The table below lists mean nearest-neighbour distance and minimum direct gap for 15 crystals that contain silver, all calculated with PBE in VASP 6.6.1.

```
crystal           structure  mean nearest-neighbour distance (Å)  minimum direct gap (eV)
NbAg3O4                C2/c                                 1.98                    1.446
YAgTe2              P-42_1m                                 2.94                    0.918
RbAgCl2               P-3m1                                 2.97                    2.590
SrZrAg2S4              Cmm2                                 2.58                    1.143
CuAgCl2                 R3m                                 2.39                    0.322
ScAgO2                 R-3m                                 2.10                    2.882
Ag3SI                    R3                                 2.66                    0.857
Zr2AgSbO6            P4/mmm                                 2.22                    1.115
Ag3BO3                 R-3c                                 1.71                    0.954
GaAgO2                  R3m                                 2.06                    0.983
BaAgF3     cubic perovskite                                 2.48                    2.142
AgHgAsS3                 Cc                                 2.37                    1.278
AgNbO3     cubic perovskite                                 2.16                    1.604
KAgH2O2                  Pm                                 1.48                    1.152
Ag3AsSe3                R3c                                 2.51                    1.223
```

The minimum direct gap runs from 0.322 eV for CuAgCl2 up to 2.882 eV for ScAgO2. For these crystals, the minimum direct gap does not follow the mean nearest-neighbour distance in any consistent way.